Gathered in the table are 10 crystals that contain sulfur, together with their mean nearest-neighbour distance, effective electron mass and density as calculated with VASP using r2SCAN+D3(BJ).

| crystal | structure | mean nearest-neighbour distance (Å) | electron mass (mₑ) | density (g/cm³) |
|---|---|---|---|---|
| ZrTi2S6 | P-3m1 | 2.47 | 0.71 | 3.5 |
| Sr4SeS3 | Pm-3m | 3.04 | 0.40 | 3.9 |
| SI | Aea2 | 2.22 | 0.84 | 4.0 |
| SnSeS | Pc | 2.46 | 0.27 | 4.3 |
| K2Hg3Si2S8 | C2 | 2.32 | 0.45 | 4.4 |
| ZrSnSeS3 | P3m1 | 2.59 | 0.57 | 4.5 |
| Sb2S2O | C2/m | 2.28 | 0.39 | 4.9 |
| TaReMo2S8 | Pmm2 | 2.40 | 0.68 | 6.3 |
| Mo2Se3S | P-3m1 | 2.49 | 0.65 | 6.4 |
| W4Se7S | Cm | 2.49 | 0.54 | 9.0 |

Within this table, the mean nearest-neighbour distance and the effective electron mass show no clear relation to each other.